# Calculated Fermi velocity and density of states near the Fermi level of crystals of space group P4/mmm

Using FLEUR with PBE, I obtained Fermi velocity and density of states near the Fermi level for 12 crystals of space group P4/mmm. These are listed in the table. The crystal structures were relaxed beforehand with PBEsol. I did not calculate the mean atomic mass. It is taken from the formula of each crystal.

| crystal | mean atomic mass (u) | mean Fermi velocity (×10⁵ m/s) | DOS within 0.2 eV of the Fermi level (states/eV per atom) |
|---|---|---|---|
| InCuPb2 | 148.19 | 9.77 | 0.415 |
| LaSm | 144.63 | 1.37 | 4.173 |
| TaCu2Ir | 125.07 | 3.56 | 0.913 |
| V2FeAu | 88.67 | 2.48 | 1.364 |
| HfNbC2 | 73.85 | 7.04 | 0.296 |
| HfVB2 | 62.76 | 6.19 | 0.375 |
| TiZn2Ni | 59.33 | 3.34 | 0.861 |
| CoPdSi2 | 55.38 | 4.28 | 0.647 |
| V2CrFe | 52.43 | 2.48 | 0.602 |
| Ti2MnCo | 52.40 | 2.61 | 0.453 |
| ZrNbC2 | 52.04 | 6.72 | 0.309 |
| CaFeO2 | 31.98 | 3.77 | 0.457 |

Of all the crystals, LaSm has the highest density of states near the Fermi level, at 4.173 states/eV per atom, and HfNbC2 has the lowest, at 0.296 states/eV per atom. On the whole, a higher density of states near the Fermi level goes with a lower Fermi velocity in this table. An exception is TaCu2Ir: its density of states near the Fermi level (0.913 states/eV per atom) is higher than that of V2CrFe (0.602 states/eV per atom), yet its Fermi velocity (3.56 ×10⁵ m/s) is higher than that of V2CrFe (2.48 ×10⁵ m/s).